Maximum instantaneous d-shell moment, maximum lasting d-shell moment and Sommerfeld coefficient of crystals that contain ruthenium

This table holds the maximum instantaneous d-shell moment, maximum lasting d-shell moment and Sommerfeld coefficient that I calculated for 11 crystals that contain ruthenium. The calculations were done with PBEsol+DMFT in w2dynamics. All structures used here had first been relaxed with PBEsol. The DMFT results are for the paramagnetic state at 600 K. The mean atomic mass is not a result of the calculations. It follows directly from the formula.

```
crystal        structure  max. instantaneous moment of a d shell (μB)  max. lasting moment of a d shell (μB)  Sommerfeld coefficient γ (mJ/(K²·mol of atoms))  mean atomic mass (u)
RuSbO3               R3c                                          1.3                                  0.209                                             1.46                 54.17
Al4Co3Ni2Ru3        P2/m                                          1.5                                  0.408                                             3.73                 58.78
AlGaCo2Cu2Ru2       P4mm                                          1.5                                  0.584                                             5.19                 67.98
GaCoCuRu            P4mm                                          1.5                                  0.607                                             5.68                 73.32
RuWN2               P3m1                                          1.6                                  0.105                                             1.69                 78.23
Co3Ni2IrRu2         Pmmm                                          1.6                                  0.867                                            10.46                 86.07
Mn3FeRu12          Im-3m                                          2.5                                  1.500                                             6.63                 89.59
TaAlCoRu            P4mm                                          1.5                                  0.261                                             1.64                 91.98
Ru3As              Pm-3n                                          1.6                                  0.282                                             5.03                 94.53
AgRu           CsCl type                                          1.7                                  0.474                                             4.64                104.47
CoIr2Ru               Cm                                          1.6                                  0.570                                             5.17                136.11
```

Of all the crystals, Co3Ni2IrRu2 has the largest Sommerfeld coefficient, at 10.46 mJ/(K²·mol of atoms), and RuSbO3 has the smallest, at 1.46 mJ/(K²·mol of atoms). Crystals with a larger maximum lasting d-shell moment mostly have a larger Sommerfeld coefficient as well. This does not hold for RuSbO3 and RuWN2. Although RuSbO3 has the larger maximum lasting d-shell moment (0.209 μB against 0.105 μB), its Sommerfeld coefficient of 1.46 mJ/(K²·mol of atoms) is smaller than that of RuWN2, 1.69 mJ/(K²·mol of atoms).